Calculated substitution energy and distance to the site's neighbours for point defects in crystals that contain tellurium

Let us work through a set of 11 point defects in crystals that contain tellurium. Their substitution energy and distance to the site's neighbours were calculated with UPET at the PET-OMAD-S level and are listed below.

```
crystal       crystal structure                             defect  substitution energy (eV)  mean distance to neighbours (Å)
GeSb2Te4                   R-3m         Cd-doped, cell of 28 atoms                    −0.329                            3.001
Ta2Ag2Te3S3                Amm2         Zn-doped, cell of 30 atoms                    −0.261                            2.410
ReMoTe2S2                  Imm2         Se-doped, cell of 24 atoms                    −0.186                            2.674
RhTe2                      Pa-3         As-doped, cell of 24 atoms                    −0.167                            2.614
K2Ag8Te3Se3                Pmm2         Rb-doped, cell of 32 atoms                    −0.021                            3.914
Ag2SiTe3                 Cmc2_1         Au-doped, cell of 36 atoms                     0.219                            2.718
PdPtTe4                   P-3m1         Br-doped, cell of 24 atoms                     0.414                            2.741
Sn3PbTe4                  Pm-3m         Sb-doped, cell of 32 atoms                     0.700                            3.093
Bi2Sb2Te3Se3               C2/m          P-doped, cell of 30 atoms                     1.034                            2.691
In2GeTe4                      –  As-doped, sheet, cell of 28 atoms                     1.086                            2.635
CdTe                zinc blende         Sb-doped, cell of 32 atoms                     1.257                            2.726
```

If we sort by substitution energy, Sb-doped CdTe comes out on top with 1.257 eV and Cd-doped GeSb2Te4 ends up last with −0.329 eV. The distance to the site's neighbours and the substitution energy do not seem to follow each other here in any clear way. Look at Au-doped Ag2SiTe3 next to Sb-doped CdTe: a distance to the site's neighbours of 2.718 Å against 2.726 Å is hardly a difference, but a substitution energy of 0.219 eV against 1.257 eV clearly is.

These are neutral defects, and the energies count atoms as exchanged with the pure elements.